For this report, 8 crystals of four elements were studied. Their band gaps, as calculated with RPBE+D3 in GPAW, are shown in the table. The crystal structures used here had been relaxed beforehand with a different method, LDA. The mean atomic mass does not come from the calculations, since it is fixed by the chemical formula.

```
crystal           mean atomic mass (u)  band gap (eV)
GaInAsN (P3m1)                    68.4           0.00
GaInAsP (P3m1)                    72.6           0.64
BaLiTeF (P4/nmm)                  72.7           2.72
BaCuTeF (P4/nmm)                  86.9           0.98
Cd6TeSe2S3 (Cm)                   88.0           0.63
GaInSbAs (P3m1)                   95.3           0.00
BaAgTeF (P4/nmm)                  97.9           1.91
BaAuTeF (P4/nmm)                 120.2           0.77
```

The series BaCuTeF 0.98 eV, BaAgTeF 1.91 eV, BaAuTeF 0.77 eV changes only one element, which moves down a group of the periodic table. The band gap does not change in a single direction along it. No clear tendency links the band gap to the mean atomic mass in these results. Taking only the 4 crystals that contain fluorine, the mean band gap comes out as 1.59 eV, compared with 0.32 eV for the remaining ones.